## Table of band gaps for crystals that contain phosphorus

The table lists the band gaps of 11 crystals that contain phosphorus, calculated with PBE+D3 in GPAW. Relaxed structures from LDA served as input for the calculations reported here. The mean atomic mass listed in the table follows from the formula of each crystal rather than from the computed results.

| crystal | structure | band gap (eV) | mean atomic mass (u) |
|---|---|---|---|
| Ag2BiPO6 | R3 | 0.00 | 55.2 |
| GaIn2P3 | Imm2 | 1.08 | 65.4 |
| In4Sb2AsP | I-4 | 0.00 | 101.1 |
| Al3AsP2 | Imm2 | 1.43 | 36.3 |
| Mg2PbPBr3 | P4/mmm | 0.00 | 75.2 |
| GaIn2P3 | Cc | 1.17 | 65.4 |
| GaIn2P3 | Cm | 0.95 | 65.4 |
| Al2AsP | P-4m2 | 1.23 | 40.0 |
| Al2AsP | P3m1 | 1.25 | 40.0 |
| InP | zinc blende | 0.87 | 72.9 |
| In4Sb2AsP | Aem2 | 0.00 | 101.1 |

- The average band gap differs between the 3 crystals that contain aluminium (1.30 eV) and the rest of the table (0.51 eV).
- The band gap and the mean atomic mass largely run in opposite directions: the higher the mean atomic mass, the smaller the band gap in most cases.
- Against this tendency, the band gap of InP (0.87 eV) is larger than that of Ag2BiPO6 (0.00 eV), even though the mean atomic mass of InP (72.9 u) is higher than that of Ag2BiPO6 (55.2 u).